**Calculated density, density of states at the Fermi level and mean nearest-neighbour distance of elemental crystals**

Below are 6 elemental crystals with their density, density of states at the Fermi level and mean nearest-neighbour distance. All values come from TPSS calculations run in VASP 6.6.1.

```
crystal  structure  density (g/cm³)  DOS at the Fermi level (states/eV per atom)  mean nearest-neighbour distance (Å)
Ge           Pm-3m              6.6                                         0.46                                 2.64
Ti             fcc              4.7                                         1.64                                 2.89
W              fcc             18.8                                         1.40                                 2.84
Nb             fcc              8.4                                         1.47                                 2.97
Bi           Pm-3m             10.1                                         0.57                                 3.25
Ta             fcc             16.2                                         1.17                                 2.97
```

The highest density of states at the Fermi level in the table belongs to Ti (1.64 states/eV per atom), the lowest to Ge (0.46 states/eV per atom). We see no clear link between the density and the density of states at the Fermi level among these crystals.